**A table of lattice parameter a and lattice parameter b for crystals of space group P2_1/c that contain platinum**

Here we have 7 crystals of space group P2_1/c that contain platinum. For each one the table gives the lattice parameter a and lattice parameter b. These are calculated values, from PBEsol runs in GPAW.

| crystal | a (Å) | b (Å) |
|---|---|---|
| PtSeS | 8.2100 | 5.52 |
| NiPtGe2 | 7.1022 | 5.94 |
| PdPtTe4 | 6.5850 | 6.58 |
| Al9Pt2 | 6.3898 | 6.37 |
| PdPtAs4 | 5.9877 | 5.99 |
| Pt2SiGe | 5.6792 | 6.00 |
| PdPtSe2S2 | 5.6765 | 7.94 |

- Which crystal has the largest lattice parameter a? It is PtSeS, at 8.2100 Å. The smallest belongs to PdPtSe2S2, at 5.6765 Å.
- The lattice parameter b and the lattice parameter a tend to move in opposite directions in this table. A crystal with a larger lattice parameter b will most often have a smaller lattice parameter a. A few may break the pattern.
- Here is a case that breaks the rule. PdPtTe4 has a lattice parameter b of 6.58 Å, PdPtAs4 one of 5.99 Å. So the lattice parameter b is larger for PdPtTe4. Its lattice parameter a is 6.5850 Å, though, and that is larger than 5.9877 Å for PdPtAs4.
- Now group the crystals. Take the 3 that contain palladium. Their lattice parameter a averages 6.0831 Å. For the rest, the average is 6.8453 Å.
- Take NiPtGe2 and Pt2SiGe. By lattice parameter b they are almost twins, at 5.94 Å and 6.00 Å. By lattice parameter a they differ clearly, at 7.1022 Å and 5.6792 Å.